## Crystals of space group R3 compared by elastic constant C12 and elastic constant C33

Listed here are 16 crystals of space group R3 with their elastic constant C12 and elastic constant C33, all calculated at the SevenNet-l3i5 level using SevenNet.

| crystal | C12 (GPa) | C33 (GPa) |
|---|---|---|
| Si3Ge3N8 | 133.01 | 427.4 |
| Zr3Si3N8 | 103.23 | 339.3 |
| Co3IrSi4 | 170.90 | 326.4 |
| Co3WSi4 | 165.22 | 311.8 |
| VCo3Si4 | 141.58 | 304.8 |
| ZnCuSn2O6 | 156.97 | 186.8 |
| La2ScAlO6 | 94.45 | 173.0 |
| MgHgGeSnO6 | 119.20 | 169.1 |
| LaScAlBiO6 | 138.81 | 164.7 |
| Li2Nb2S3O3 | 76.28 | 126.0 |
| Li2TaNbS6 | 38.52 | 80.6 |
| Mg5ZnSe6 | 37.13 | 75.2 |
| Li2NbVS6 | 35.24 | 68.6 |
| Hg6Se5S | 38.00 | 66.7 |
| Al2Hg3S6 | 25.80 | 63.5 |
| PbSb2O6 | 45.68 | 34.7 |

On the whole, the elastic constant C12 is higher where the elastic constant C33 is higher. Compare Zr3Si3N8 and ZnCuSn2O6: 339.3 GPa against 186.8 GPa for the elastic constant C33, but 103.23 GPa against 156.97 GPa for the elastic constant C12, so the elastic constant C12 of Zr3Si3N8 is lower despite its higher elastic constant C33. Averaged over the 3 crystals that contain cobalt, the elastic constant C12 is 159.23 GPa. For the others it is 80.18 GPa.